For 10 crystals of space group Pm that contain sulfur, the transverse speed of sound and bulk modulus given here were computed at the Stillinger-Weber level using LAMMPS. The mean atomic mass column follows from the formula of each crystal and is included for reference.

| crystal | transverse speed of sound (km/s) | bulk modulus (GPa) | mean atomic mass (u) |
|---|---|---|---|
| Zn8TeSe2S5 | 2.71 | 84.6 | 61 |
| Cd2Hg2Te3S | 1.64 | 47.6 | 130 |
| Cd10Te8SeS | 1.95 | 45.2 | 113 |
| Zn3Cd2HgS6 | 2.41 | 75.2 | 68 |
| Cd3Hg3Te4S2 | 1.71 | 48.1 | 126 |
| Cd2Hg6Te6SeS | 1.48 | 45.0 | 144 |
| Cd6TeSe3S2 | 2.38 | 53.6 | 92 |
| Zn8Te5Se2S | 2.38 | 77.3 | 84 |
| ZnCd3SeS3 | 2.81 | 64.6 | 72 |
| Zn7CdTe4Se2S2 | 2.46 | 78.3 | 81 |

Of all entries, Zn8TeSe2S5 shows the highest bulk modulus (84.6 GPa). At the other end stands Cd2Hg6Te6SeS, with 45.0 GPa. The mean atomic masses and bulk moduli broadly run against each other: where the mean atomic mass is higher, the bulk modulus is mostly lower. Zn8Te5Se2S and ZnCd3SeS3 run counter to this tendency. Zn8Te5Se2S has the higher mean atomic mass of the two, 84 u against 72 u, but a higher bulk modulus, 77.3 GPa against 64.6 GPa.